Density, formation energy, volume per atom and shear modulus of crystals of space group Pm that contain sulfur

The table lists the density, formation energy, volume per atom and shear modulus of 11 crystals of space group Pm that contain sulfur. All values were calculated with PET-MAD-S 1.6+D3(BJ) in UPET.

| crystal | density (g/cm³) | formation energy (eV/atom) | volume per atom (Å³) | shear modulus (GPa) |
|---|---|---|---|---|
| Hf4TeSe6S | 7.32 | -1.52 | 25.49 | 21.6 |
| PtSnSe2S2 | 6.69 | -0.50 | 22.16 | 26.3 |
| Bi2Sb2Te2SeS3 | 6.41 | -0.28 | 28.30 | 17.9 |
| Mo4Te3S5 | 6.21 | -0.72 | 20.66 | 30.1 |
| Sb4Te2Se3S | 5.91 | -0.20 | 28.39 | 19.2 |
| Mo4TeSe2S5 | 5.90 | -0.87 | 19.47 | 32.7 |
| ZrHf3Se2S6 | 5.84 | -1.81 | 23.16 | 23.2 |
| Mo4TeSeS6 | 5.69 | -0.91 | 19.04 | 37.6 |
| ZrHfSeS3 | 5.29 | -1.81 | 23.29 | 22.3 |
| Sb8Te3Se2S7 | 5.22 | -0.28 | 27.66 | 10.3 |
| Sb8Se5S7 | 5.09 | -0.34 | 25.98 | 13.8 |

As a rule, the volume per atom is smaller where the shear modulus is higher. The rule is not strict. Compare Sb4Te2Se3S and Sb8Te3Se2S7. The shear modulus of Sb4Te2Se3S is higher: 19.2 GPa against 10.3 GPa. But its volume per atom is larger: 28.39 Å³ against 27.66 Å³. The mean shear modulus is 33.5 GPa for the 3 crystals that contain molybdenum, and 19.3 GPa for the rest. Whether each crystal can be made remains open. Some appear only on paper.